### Films that contain zinc and their calculated mean nearest-neighbour distance and surface energy

Listed here are 9 films that contain zinc together with their mean nearest-neighbour distance and surface energy, which were computed with PET-MAD-S 1.6+D3(BJ) using UPET.

| crystal | crystal structure | film | mean nearest-neighbour distance (Å) | surface energy (J/m²) |
|---|---|---|---|---|
| ZnCdTe2(100) | Pmn2_1 | 9.0 Å | 2.64 | 0.37 |
| ZnCd2S3(100) | I-4m2 | 4.1 Å | 2.35 | 0.52 |
| CdZnS2(11-20) | P3m1 | 7.9 Å | 2.33 | 0.52 |
| Zn3TeSeS(010) | Cm | 8.2 Å | 2.36 | 0.54 |
| Zn4CdSe5(11-20) | R3m | 6.1 Å | 2.42 | 0.57 |
| Zn4TeSeS2(010) | Cm | 6.1 Å | 2.33 | 0.59 |
| Zn5TeSeS3(100) | Imm2 | 6.0 Å | 2.33 | 0.62 |
| ZnS(10-10) | wurtzite | 13.1 Å | 2.28 | 0.66 |
| Li3Zn2SbO6(010) | C2/m | 13.4 Å | 2.01 | 1.40 |

In general, a larger mean nearest-neighbour distance goes along with a lower surface energy in this set. Zn4CdSe5(11-20) and CdZnS2(11-20) go against this: Zn4CdSe5(11-20) has the larger mean nearest-neighbour distance of the two (2.42 Å against 2.33 Å), yet its surface energy is higher (0.57 J/m² against 0.52 J/m²). The mean nearest-neighbour distance is largest for ZnCdTe2(100), at 2.64 Å, and smallest for Li3Zn2SbO6(010), at 2.01 Å.